Results for crystals of space group Cmcm: minimum direct gap and volume per atom

Below are minimum direct gap and volume per atom of 13 crystals of space group Cmcm, all computed with WC using SIESTA.

| crystal | minimum direct gap (eV) | volume per atom (Å³) |
|---|---|---|
| TlCdI3 | 2.05 | 35.613 |
| TlPbI3 | 1.93 | 40.088 |
| Ga2O3 | 1.23 | 9.378 |
| TlGeI3 | 1.60 | 35.579 |
| K2AuP | 0.87 | 27.412 |
| Ta3N5 | 1.38 | 12.735 |
| K2AgP | 1.24 | 27.553 |
| MgSiO3 | 4.79 | 8.257 |
| Mg3VN3 | 0.54 | 11.999 |
| CsCu2F3 | 1.13 | 16.369 |
| KAuS | 2.26 | 26.421 |
| K2CuP | 1.17 | 25.373 |
| Ca3VN3 | 1.00 | 15.531 |

Values of volume per atom run from 8.257 Å³ (MgSiO3) up to 40.088 Å³ (TlPbI3). No clear link between the volume per atom and the minimum direct gap appears here. Mean volume per atom: 37.093 Å³ for the 3 crystals that contain iodine, 18.103 Å³ for the others.